## The mean nearest-neighbour distances of crystals that contain gallium

Using CP2K at the optB88-vdW level, the mean nearest-neighbour distances were worked out for 12 crystals that contain gallium, as the table shows. The average atomic mass came from the formula alone, not from the calculations.

```
crystal,mean atomic mass (u),mean nearest-neighbour distance (Å)
CaGa2 (P6_3/mmc),59.84,2.7930
LaGa2Pd2 (P4/nmm),98.24,2.7019
Li2GaPd (F-43m),47.51,2.6479
GaCuTe2 (I-42d),97.12,2.6375
AlGa4As5 (R3m),68.05,2.4928
Ga4TeSeS2 (P3m1),68.70,2.4761
AlGa3SbAs2P (Pm),67.34,2.4722
NbGaSe2S2 (Pm),64.12,2.4248
AlGa3As2P2 (Pm),55.99,2.4062
Al3GaP4 (P-43m),34.32,2.3819
Zn2Ga2C3 (R3m),43.75,2.0421
GaAlN2 (R3m),31.18,1.9164
```

Broadly, the crystals with the higher mean atomic masses were also those with the larger mean nearest-neighbour distances. One exception was Ga4TeSeS2 compared with CaGa2. Its mean atomic mass was higher, at 68.70 u versus 59.84 u, but its mean nearest-neighbour distance, at 2.4761 Å, was smaller than the 2.7930 Å of CaGa2. The mean nearest-neighbour distance ranged from 1.9164 Å for GaAlN2 to 2.7930 Å for CaGa2.